## Calculated mean nearest-neighbour distances for crystals of space group R3m

We calculated the mean nearest-neighbour distances for 9 crystals of space group R3m, using PBEsol in VASP, and collected the results in the table that follows. Unlike the other columns, the mean atomic mass follows from the formula alone.

```
crystal    mean atomic mass (u)  mean nearest-neighbour distance (Å)
Ti6VC2N5                   30.9                                2.093
Ga3B2P4N                   36.9                                1.999
Al2Ga2P3N                  37.5                                2.207
Ti3Nb2CN4                  39.7                                2.136
Al4B3As6N                  43.1                                2.102
Ge4SnS5                    57.0                                2.604
GaAlAs2                    61.6                                2.455
Si3Sn7                     91.5                                2.625
Ti3Ru7W3                  107.9                                2.573
```

Si3Sn7 comes out with the largest mean nearest-neighbour distance in the table, 2.625 Å, while Ga3B2P4N has the smallest, 1.999 Å. The mean atomic mass and the mean nearest-neighbour distance go the same way on the whole, in that the higher the one, the larger the other, as a rule rather than without fail. An exception is Al4B3As6N: its mean atomic mass is higher than that of Al2Ga2P3N (43.1 u against 37.5 u), yet its mean nearest-neighbour distance is smaller (2.102 Å against 2.207 Å).